**Calculated density, volume per atom and formation energy of crystals that contain phosphorus**

The density, volume per atom and formation energy of 9 crystals that contain phosphorus are given below. These values come from calculations with PBEsol in CP2K. The calculations do not produce the mean atomic mass. That value is fixed by the composition of each crystal.

```
crystal,structure,density (g/cm³),volume per atom (Å³),mean atomic mass (u),formation energy (eV/atom)
CsPH2O4,P2_1/m,3.3,14.64,29,-1.90
Y4MgP4O,P-43m,4.1,21.13,52,-1.46
TaNbP2,Pc,8.9,15.61,84,-1.07
LuCo4P2,P4_2/mnm,9.5,11.84,68,-0.81
TaPbP2Cl,Ima2,7.1,22.75,97,-0.38
CoPdAsP,Pmm2,7.8,14.44,68,-0.30
Al8In2Sb5P5,Cm,3.9,25.90,60,-0.25
Au3PTe4,I-42m,7.9,29.92,142,0.16
Ge3P4,I-43d,4.0,20.24,49,0.20
```

- The highest density in the table belongs to LuCo4P2, at 9.5 g/cm³. The lowest belongs to CsPH2O4, at 3.3 g/cm³.
- Next we compare the mean atomic mass with the density. Crystals with a higher mean atomic mass mostly have a higher density as well.
- TaPbP2Cl and LuCo4P2 run against this tendency. Although TaPbP2Cl has the higher mean atomic mass (97 u, compared with 68 u for LuCo4P2), its density of 7.1 g/cm³ is lower than the 9.5 g/cm³ of LuCo4P2.
- The atoms of TaPbP2Cl take up more room, 22.75 Å³ per atom against 11.84 Å³ for LuCo4P2. This is why TaPbP2Cl is the less dense crystal. Its heavier atoms are not enough to change that. Density depends only on mass and volume per atom.